## Band gap, density, formation energy and mean nearest-neighbour distance for a set of crystals that contain aluminium

Each row gives band gap, density, formation energy and mean nearest-neighbour distance for one of 10 crystals that contain aluminium. The values come from r2SCAN calculations in VASP 6.6.1.

| crystal | structure | band gap (eV) | density (g/cm³) | formation energy (eV/atom) | mean nearest-neighbour distance (Å) |
|---|---|---|---|---|---|
| Ti4AlGaC2 | P-6m2 | 0.00 | 4.7 | -0.85 | 2.2936 |
| Al10CuW | R-3 | 0.00 | 4.7 | -0.02 | 2.7294 |
| NbAlN2 | P3m1 | 0.00 | 5.1 | -1.08 | 1.9425 |
| AlCuTe2 | R3m | 0.00 | 5.2 | -0.35 | 2.5690 |
| AlNi | P2_13 | 0.00 | 5.9 | -0.66 | 2.3890 |
| Al2Ru | Cmcm | 0.00 | 6.2 | -0.70 | 2.5682 |
| Nb3Al2W3C4 | P3m1 | 0.00 | 10.0 | -0.28 | 2.2683 |
| TaAlAgRu | F-43m | 0.00 | 11.0 | -0.11 | 2.7329 |
| AlHg2 | I4/mmm | 0.00 | 11.0 | 0.22 | 3.0147 |
| Ta3AlC | Pm-3m | 0.00 | 12.4 | -0.15 | 2.3130 |

In most cases, the crystal with the higher formation energy also has the larger mean nearest-neighbour distance. The tendency does not hold for Nb3Al2W3C4 and Al2Ru. Here Nb3Al2W3C4 has the higher formation energy, -0.28 eV/atom against -0.70 eV/atom, but a smaller mean nearest-neighbour distance, 2.2683 Å against 2.5682 Å. Of all crystals listed, AlHg2 has the highest formation energy (0.22 eV/atom) and NbAlN2 the lowest (-1.08 eV/atom).